## Table of net spin moment per atom and density of states near the Fermi level: films with (11-20) faces

Using SIESTA and PBE, the net spin moment per atom and density of states near the Fermi level were calculated for 8 films with (11-20) faces. The results are tabulated below. The geometries were taken from an earlier relaxation performed with PBEsol.

| crystal | crystal structure | film | net moment per atom (μB) | DOS within 0.2 eV of the Fermi level (states/eV per atom) |
|---|---|---|---|---|
| Cr3Te2Se(11-20) | P-6m2 | 7.6 Å | 2.00 | 0.35 |
| MnSb(11-20) | NiAs type | 4.0 Å | 1.49 | 0.61 |
| FePd(11-20) | R-3m | 4.0 Å | 1.70 | 0.95 |
| TaCo2Cu(11-20) | P3m1 | 4.0 Å | 0.79 | 0.97 |
| FeNi(11-20) | R-3m | 8.7 Å | 1.72 | 0.99 |
| CoAg(11-20) | R-3m | 6.7 Å | 0.88 | 1.03 |
| CoPd(11-20) | WC type | 5.3 Å | 1.12 | 1.34 |
| Sc2V(11-20) | P-6m2 | 4.7 Å | 0.60 | 1.47 |

There is a general tendency for the net spin moment per atom to decrease as the density of states near the Fermi level increases, with some departures from it. The trend does not hold for FeNi(11-20) and MnSb(11-20). Although the density of states near the Fermi level of FeNi(11-20) is higher (0.99 states/eV per atom compared with 0.61 states/eV per atom), its net spin moment per atom of 1.72 μB is larger than the 1.49 μB of MnSb(11-20). A mean net spin moment per atom of 0.93 μB is found for the 3 crystals that contain cobalt, against 1.50 μB for all other entries.